Calculated with PET-MAD-S 1.6 in UPET: density, volume per atom and Debye temperature of 12 crystals of space group C2/c.

```
crystal,density (g/cm³),volume per atom (Å³),elastic Debye temperature (K)
CsReN2F2,5.5,19.443,180.65
Sn3TeSe2,6.1,29.190,205.26
BaTiS4,3.1,27.976,228.83
TiO2,2.7,16.146,284.45
Na3ClF2,2.5,15.646,313.25
HfZn3AlGa2,7.2,17.798,326.01
AlHgW2O8,8.6,11.599,357.16
AlAgW2O8,7.8,11.203,396.40
AlCuW2O8,7.8,10.409,435.12
Hf3NbN4,12.4,11.479,473.34
Ta3WC4,14.7,10.909,480.36
YScAlN3,4.8,11.644,750.18
```

Of all entries, YScAlN3 shows the highest Debye temperature (750.18 K) and CsReN2F2 the lowest (180.65 K). Mostly, the Debye temperature is lower in crystals whose volume per atom is larger. Against the trend, YScAlN3 has a larger volume per atom than AlAgW2O8, 11.644 Å³ against 11.203 Å³, and a Debye temperature that is higher, 750.18 K against 396.40 K. Similar volume per atom does not mean similar Debye temperature. For Hf3NbN4 and YScAlN3, the volume per atom is 11.479 Å³ and 11.644 Å³, the Debye temperature 473.34 K and 750.18 K.